**Crystals of space group P-6m2: elastic constant C13, mean nearest-neighbour distance and transverse speed of sound**

Here we have 20 crystals of space group P-6m2, and the table gives their elastic constant C13, mean nearest-neighbour distance and transverse speed of sound as we calculate them with PET-OMat-S in UPET.

```
crystal	C13 (GPa)	mean nearest-neighbour distance (Å)	transverse speed of sound (km/s)
Cs2HfPCl	8.52	3.08	1.239
Al2AgSn2Sb	50.03	2.92	1.040
Ag4PtIr3	105.54	2.76	1.979
Mg4As2Te	15.37	2.60	1.801
TaNb4P5	125.55	2.55	4.050
Ni2CuPt	125.83	2.55	2.417
InNi3Bi	54.32	2.55	1.937
ZrHfNi6	120.32	2.53	2.723
RuMo3Si4	188.88	2.49	3.646
Co9Mo	104.05	2.47	2.975
NaYNi4Si2	16.86	2.46	2.637
ZrTaInC	87.90	2.45	2.901
InNi4Ge	79.34	2.44	1.886
V2SeS	88.60	2.42	3.749
Ni3Ge2	93.62	2.37	2.478
TiNi6Si4	144.74	2.30	3.320
Ta6AlSiC4	166.68	2.29	3.321
TiTa2CN2	136.70	2.21	3.877
Ta2W3N5	229.92	2.21	3.128
W4MoN5	258.33	2.19	3.038
```

If we compare any two crystals, the one with the higher transverse speed of sound most often has the higher elastic constant C13 as well. Compare TaNb4P5 with W4MoN5. With 4.050 km/s against 3.038 km/s, TaNb4P5 has the higher transverse speed of sound, yet its elastic constant C13 of 125.55 GPa comes out lower than the 258.33 GPa we find for W4MoN5. The same thing happens with V2SeS and Ni2CuPt. Going from Ni2CuPt to V2SeS, the transverse speed of sound rises from 2.417 km/s to 3.749 km/s, and still the elastic constant C13 of V2SeS, at 88.60 GPa, is lower than the 125.83 GPa of Ni2CuPt. The 5 crystals that contain tantalum have a mean transverse speed of sound of 3.455 km/s, and the others have one of 2.458 km/s.